## Point defects in crystals that contain mercury: gap between filled and empty levels, change in volume per atom and distance to the site's neighbours

Calculations with HISS in the unnamed plane-wave code gave the gap between filled and empty levels, change in volume per atom and distance to the site's neighbours shown here. The table contains 12 point defects in crystals that contain mercury.

```
crystal       crystal structure                      defect  gap between filled and empty levels (eV)  change in volume (%)  mean distance to neighbours (Å)
CuAgHgSiSe4                 I-4  Bi-doped, cell of 32 atoms                                      0.00                   2.1                            2.832
HgS                 zinc blende  Pb-doped, cell of 32 atoms                                      1.07                   2.0                            2.800
CdHg2Se2S                Cmc2_1  Te-doped, cell of 36 atoms                                      0.89                   1.8                            2.766
HgTe                zinc blende  Ca-doped, cell of 32 atoms                                      0.55                   1.7                            2.985
Zn3Hg2Se5                   R3m  Cd-doped, cell of 30 atoms                                      1.08                   1.5                            2.639
Ag2HgGeTe3S                  Cm  Se-doped, cell of 32 atoms                                      0.82                   0.8                            2.540
MgHg3Te4                  I-42m  Cd-doped, cell of 32 atoms                                      1.18                   0.0                            2.823
Cu2HgGeS4                Pmn2_1  Cd-doped, cell of 32 atoms                                      1.95                   0.0                            2.537
Cd5HgSe5S                    R3  Mg-doped, cell of 24 atoms                                      1.85                  -0.7                            2.559
MgHgS2                       Cm  Zn-doped, cell of 32 atoms                                      2.46                  -0.9                            2.354
Ag2HgSiSe2S2                 C2   O-doped, cell of 32 atoms                                      1.66                  -1.8                            1.575
GaHgSbTe                    R3m                      25% Se                                      0.60                  -2.1                            2.678
```

The distance to the site's neighbours mostly falls as the gap between filled and empty levels rises. Crystals with a larger gap between filled and empty levels usually show a smaller distance to the site's neighbours. Cd-doped MgHg3Te4 and Se-doped Ag2HgGeTe3S form an exception. The gap between filled and empty levels of Cd-doped MgHg3Te4 is 1.18 eV, against 0.82 eV for Se-doped Ag2HgGeTe3S. The distance to the site's neighbours of Cd-doped MgHg3Te4 is 2.823 Å, which is larger than the 2.540 Å of Se-doped Ag2HgGeTe3S. The largest gap between filled and empty levels in the table belongs to Zn-doped MgHgS2, at 2.46 eV. The smallest belongs to Bi-doped CuAgHgSiSe4, at 0.00 eV. The 7 crystals that contain sulfur have a mean gap between filled and empty levels of 1.53 eV. The other crystals have a mean of 0.68 eV.